What follows is a table of 12 crystals of three elements. For each, the longitudinal speed of sound and static permittivity come from calculations with PBE, carried out in VASP.

| crystal | longitudinal speed of sound (km/s) | static relative permittivity |
|---|---|---|
| CdSnF4 (R-3m) | 4.4 | 45.40 |
| Al5GaN6 (P31m) | 9.7 | 9.04 |
| SnSiO4 (I4_1/amd) | 7.5 | 12.45 |
| Sr4SeS3 (Pm-3m) | 4.8 | 12.32 |
| YAlO3 (P3m1) | 5.5 | 11.75 |
| KYS2 (R-3m) | 5.1 | 12.41 |
| Na2TeO4 (Fddd) | 3.9 | 8.47 |
| NaLi3Br4 (Pm-3m) | 3.6 | 37.78 |
| LuNbO4 (P2_1) | 5.8 | 22.83 |
| BaBe3O4 (P-62c) | 7.4 | 8.48 |
| Rb3BrCl2 (P-3m1) | 2.7 | 9.64 |
| Mg4PBr5 (P-62m) | 3.7 | 12.20 |

The static permittivity ranges from 8.47 for Na2TeO4 up to 45.40 for CdSnF4. The static permittivity does not appear to follow the longitudinal speed of sound in any clear way for this set of crystals.